## Computed values of density, formation energy and density of states near the Fermi level for crystals of space group P-6m2

For 11 crystals of space group P-6m2, the density, formation energy and density of states near the Fermi level were calculated with r2SCAN+SOC, using the unnamed plane-wave code, and are given below. The column of mean atomic mass was derived from the formulas alone.

| crystal | density (g/cm³) | mean atomic mass (u) | formation energy (eV/atom) | DOS within 0.2 eV of the Fermi level (states/eV per atom) |
|---|---|---|---|---|
| HfTaCu2 | 12.6 | 121.6 | 0.3090 | 0.80 |
| ZrTaCu2 | 10.3 | 99.8 | 0.2835 | 0.58 |
| TaInS2 | 7.2 | 90.0 | -1.0220 | 0.33 |
| TiTaCu2 | 10.0 | 89.0 | 0.2304 | 0.96 |
| CaLiPb | 5.5 | 84.7 | -0.6282 | 0.34 |
| W3Mo2C5 | 12.9 | 80.3 | -0.2098 | 0.16 |
| TaNb4C2N3 | 9.3 | 61.9 | -0.9274 | 0.42 |
| RuMo3N4 | 9.2 | 55.6 | -0.1416 | 0.53 |
| CaLiSn | 3.7 | 55.2 | -0.6442 | 0.36 |
| Nb4MoC2N3 | 8.1 | 53.4 | -0.9117 | 0.34 |
| Nb4VC2N3 | 7.6 | 48.9 | -0.8941 | 0.48 |

The formation energy tended to follow the density of states near the Fermi level. Crystals whose density of states near the Fermi level was higher generally showed a higher formation energy. One counterexample was TaNb4C2N3, whose density of states near the Fermi level of 0.42 states/eV per atom was higher than that of W3Mo2C5, at 0.16 states/eV per atom. Its formation energy, -0.9274 eV/atom, was nevertheless lower than the -0.2098 eV/atom found for W3Mo2C5. The formation energy ranged from -1.0220 eV/atom for TaInS2 to 0.3090 eV/atom for HfTaCu2. For TiTaCu2 0.2304 eV/atom, ZrTaCu2 0.2835 eV/atom, HfTaCu2 0.3090 eV/atom, where only one element moved down its group, the formation energy increased step by step. Of the crystals in the table, 3 contain copper. Their formation energy averaged 0.2743 eV/atom, whereas the others averaged -0.6724 eV/atom.